Crystals that contain strontium and their density and mean nearest-neighbour distance

The density and mean nearest-neighbour distance of 8 crystals that contain strontium follow. They were calculated with CP2K, using revPBE+D3(BJ). Mean atomic mass comes from the chemical formula alone, not from the calculations.

```
crystal            mean atomic mass (u)  density (g/cm³)  mean nearest-neighbour distance (Å)
SrSn2As2 (R-3m)                    95.0             5.89                               2.8493
SrAg2As2 (P4/nmm)                  90.6             7.08                               2.7311
SrPbO2 (Pma2)                      81.7             7.58                               2.3907
SrSbSe2F (P4/nmm)                  77.3             5.43                               2.6099
SrCa (Pmmm)                        63.8             2.30                               3.9250
SrCa (Pmmn)                        63.8             2.30                               3.9306
SrCa (P4/mmm)                      63.8             2.28                               4.0263
SrS (rock salt)                    59.8             3.71                               2.9919
```

There is a negative tendency. Where the density is higher, the mean nearest-neighbour distance is mostly smaller. Compare SrSn2As2 and SrSbSe2F. The density of SrSn2As2 is higher: 5.89 g/cm³ against 5.43 g/cm³. But its mean nearest-neighbour distance is larger: 2.8493 Å against 2.6099 Å. SrCa (P4/mmm) has the largest mean nearest-neighbour distance in the table, 4.0263 Å. SrPbO2 has the smallest mean nearest-neighbour distance, 2.3907 Å.